The values of effective electron mass and minimum direct gap below were calculated, not measured. They cover 9 crystals of space group Cm and were obtained with SCAN in VASP. All structures come from an earlier relaxation with PBE.

| crystal | electron mass (mₑ) | minimum direct gap (eV) |
|---|---|---|
| Mg2Hg3Te4S | 0.052 | 0.298 |
| YAl2In3N6 | 0.166 | 1.267 |
| In2SiGeO7 | 0.299 | 2.738 |
| Zr4SN4O | 0.683 | 2.381 |
| ZnCdSeS | 0.130 | 1.399 |
| NaZr2HO5 | 1.393 | 3.626 |
| Si3Ge | 0.253 | 0.619 |
| AlBi3O6 | 0.789 | 1.966 |
| AlGaCd3SnO8 | 0.206 | 1.045 |

The minimum direct gap ranges from 0.298 eV for Mg2Hg3Te4S to 3.626 eV for NaZr2HO5. On the whole, the minimum direct gap follows the effective electron mass upward. One exception involves Si3Ge and ZnCdSeS. Of the two, Si3Ge has the larger effective electron mass, 0.253 mₑ to 0.130 mₑ. Its minimum direct gap, at 0.619 eV, is smaller than the 1.399 eV of ZnCdSeS.